Calculations with PBE+D3(BJ) in GPAW have given us the work function and energy above the bulk of 15 sheets that contain hafnium, which are set out in the table below.

```
crystal              form  work function (eV)  energy above the bulk (J/m²)
HfSnSe2S2    single layer                 5.9                          0.36
HfTaSn2S8        2 layers                 5.7                          0.37
Hf3SnSe8     single layer                 5.7                          0.39
HfTiTe10         2 layers                 4.5                          0.40
HfSnSe4          2 layers                 5.8                          0.40
HfTeS            4 layers                 5.3                          0.44
ZrHf2Te2Se4      2 layers                 5.0                          0.46
Hf2TiSe6         2 layers                 5.3                          0.48
HfTiSe3S         2 layers                 5.4                          0.49
HfTaSe4      single layer                 4.8                          0.53
HfTeS2           2 layers                 4.6                          0.54
HfTaTe2S2    single layer                 4.6                          0.55
HfTe2            5 layers                 4.7                          0.56
ZrHfVTe6         2 layers                 4.9                          0.58
HfTaTe4          2 layers                 4.5                          0.62
```

The energy above the bulk ranges from 0.36 J/m² for HfSnSe2S2 up to 0.62 J/m² for HfTaTe4. On the whole, crystals with a higher energy above the bulk tend to have a smaller work function, although the trend is not without exceptions. The comparison between ZrHfVTe6 and HfTiTe10 runs the other way. Although the energy above the bulk of ZrHfVTe6 is higher, at 0.58 J/m² against 0.40 J/m², its work function is larger, at 4.9 eV against 4.5 eV.